# Computed density of states near the Fermi level and work function for films with (001) faces that contain palladium

For each of 6 films with (001) faces that contain palladium, the table gives the density of states near the Fermi level and work function, computed with PBEsol using the SIESTA code. Each structure had first been relaxed with PBE, a separate method from that used for the calculations themselves.

| crystal | crystal structure | film | DOS within 0.2 eV of the Fermi level (states/eV per atom) | work function (eV) |
|---|---|---|---|---|
| Pd(001) | fcc | 5.9 Å | 2.4 | 5.189 |
| Ni3Pd2(001) | C2/m | 16.4 Å | 1.7 | 4.635 |
| Co2Ni2PdPt(001) | – | 13 Å, Pd at the surface | 1.3 | 4.721 |
| PdSbS(001) | P2_13 | 6.3 Å | 0.5 | 4.819 |
| NiPdSi2(001) | P2_1/m | 17.8 Å | 0.4 | 4.570 |
| PdSb2(001) | Pa-3 | 13.1 Å | 0.3 | 4.504 |

The work function and the density of states near the Fermi level move together for most of these crystals, a larger work function generally coming with a higher density of states near the Fermi level. One pair that breaks the pattern is PdSbS(001) and Ni3Pd2(001). Although PdSbS(001) has a larger work function (4.819 eV, compared with 4.635 eV for Ni3Pd2(001)), its density of states near the Fermi level is lower (0.5 states/eV per atom, compared with 1.7 states/eV per atom). Of all the crystals here, Pd(001) has the largest work function, at 5.189 eV, and PdSb2(001) the smallest work function, at 4.504 eV.